In this table you will find 8 crystals of space group R32. I computed their elastic constant C12, mean nearest-neighbour distance and elastic constant C33 with PBEsol, running the unnamed code. The mean atomic mass is taken from the formula, so it is not a calculated result like the rest of the table.

| crystal | C12 (GPa) | mean atomic mass (u) | mean nearest-neighbour distance (Å) | C33 (GPa) |
|---|---|---|---|---|
| YAlO3 | 154.8 | 33 | 2.01 | 229.3 |
| YGaO3 | 149.1 | 41 | 2.06 | 216.3 |
| YInO3 | 137.6 | 50 | 2.18 | 193.5 |
| TaMo2N3 | 193.9 | 69 | 2.18 | 781.0 |
| TaNb2N3 | 219.4 | 68 | 2.21 | 825.5 |
| YTlO3 | 129.2 | 68 | 2.22 | 160.0 |
| Pd3Se2 | 108.9 | 95 | 2.51 | 162.8 |
| Ti3W5 | 199.5 | 133 | 2.58 | 274.8 |

Of the crystals in the table, TaNb2N3 has the highest elastic constant C12 (219.4 GPa) and Pd3Se2 the lowest (108.9 GPa). As a rough rule, the higher the elastic constant C12, the higher the elastic constant C33, with some exceptions. Compare YTlO3 and Pd3Se2. The elastic constant C12 is 129.2 GPa for YTlO3 and 108.9 GPa for Pd3Se2, the elastic constant C33 160.0 GPa and 162.8 GPa. Here the crystal with the higher elastic constant C12 has the lower elastic constant C33, contrary to the trend. Down the group, the elastic constant C12 goes down without a break: YAlO3 154.8 GPa, YGaO3 149.1 GPa, YInO3 137.6 GPa, YTlO3 129.2 GPa. Splitting the table into the 4 crystals that contain oxygen and the rest, I find mean values of elastic constant C12 of 142.7 GPa and 180.4 GPa.